# Table of electronic permittivity and band gap for crystals that contain nitrogen

Below are 7 crystals that contain nitrogen with their electronic permittivity and band gap. The values come from calculations with PBE, run in Quantum ESPRESSO. The crystal structures used here were relaxed beforehand with LDA. The mean atomic mass is fixed by the formula. It is not an output of the calculations.

| crystal | electronic relative permittivity | mean atomic mass (u) | band gap (eV) |
|---|---|---|---|
| Al3InN4 (Pm-3m) | 5.94 | 31.5 | 2.2 |
| YScInN3 (P3m1) | 9.13 | 48.5 | 1.2 |
| YScAlN3 (P3m1) | 9.45 | 33.8 | 0.3 |
| GaN (wurtzite) | 5.64 | 41.9 | 2.1 |
| YScGaN3 (P3m1) | 9.54 | 40.9 | 0.8 |
| BN (wurtzite) | 4.58 | 12.4 | 5.2 |
| Li3N (P6_3/mmc) | 5.33 | 8.7 | 1.3 |

Where the band gap is larger, the electronic permittivity is mostly lower. One exception is Al3InN4 against Li3N. Al3InN4 has the larger band gap (2.2 eV against 1.3 eV), but its electronic permittivity is higher: 5.94 against 5.33. The 3 crystals that contain yttrium have a mean electronic permittivity of 9.37. The rest average 5.37. The electronic permittivity ranges from 4.58 for BN to 9.54 for YScGaN3. The electronic permittivity shows no steady trend along YScAlN3 9.45, YScGaN3 9.54, YScInN3 9.13, where one element moves down its group.